**Computed values of defect formation energy and outward shift of the neighbours for point defects in crystals that contain zinc**

I used SevenNet with SevenNet-l3i5 to calculate the defect formation energy and outward shift of the neighbours for 16 point defects in crystals that contain zinc. The table gives the values I obtained.

```
crystal,crystal structure,defect,defect formation energy (eV),mean outward shift of neighbours (Å)
ZnIn2O4,spinel,"In vacancy, cell of 27 atoms",7.860,0.185
MgZn3O4,P3m1,"Zn vacancy (site 4 of 6), cell of 47 atoms",4.987,0.385
ScZnInO4,R3m,"In-on-Sc antisite, +3% biaxial strain in the (0001) plane, cell of 28 atoms",4.793,0.047
Mg2Zn3CdSe6,P3m1,"Mg vacancy (site 1 of 2), cell of 35 atoms",4.537,-0.096
ZnSiN2,R3m,"Si-on-N antisite (next to 3 Si and 1 Zn), cell of 28 atoms",4.299,0.286
MgZn2O3,Imm2,"O vacancy (site 1 of 3), +1% biaxial strain in the (100) plane, cell of 29 atoms",3.977,-0.236
ZnRu2Ge,P4/mmm,"Zn vacancy, cell of 31 atoms",2.319,-0.037
Cu2ZnSnS4,I-4,"Zn vacancy, cell of 31 atoms",2.079,-0.092
RbZn4As3,P4/mmm,"As-on-Zn antisite, cell of 32 atoms",1.053,0.056
Mg3Zn2CdO6,P3m1,"Cd-on-Zn antisite (site 1 of 2), cell of 36 atoms",0.999,0.180
ZnSnSbAs,R3m,"As-on-Sn antisite, cell of 28 atoms",0.459,-0.112
ZnCd5Se4S2,P3m1,"Se-on-S antisite (site 1 of 2), cell of 36 atoms",0.037,0.092
Ti2ZnPd,P4/mmm,"Zn-on-Ti antisite, +2% biaxial strain in the (001) plane, cell of 32 atoms",-0.183,0.013
MgZn2As2P4,P-42m,"Zn vacancy, cell of 35 atoms",-1.731,0.530
MgZn5O6,P3m1,"Mg-on-Zn antisite (site 5 of 5), cell of 36 atoms",-2.388,-0.016
Mg3ZnO4,Cmmm,"Mg-on-Zn antisite, −1% biaxial strain in the (001) plane, cell of 32 atoms",-2.828,-0.030
```

The outward shift of the neighbours ranges from −0.236 Å for the O vacancy in MgZn2O3 to 0.530 Å for the Zn vacancy in MgZn2As2P4. For these crystals, knowing the defect formation energy does not tell me much about the outward shift of the neighbours. The defect energies are for neutral defects, with atoms taken from or added to the pure elements.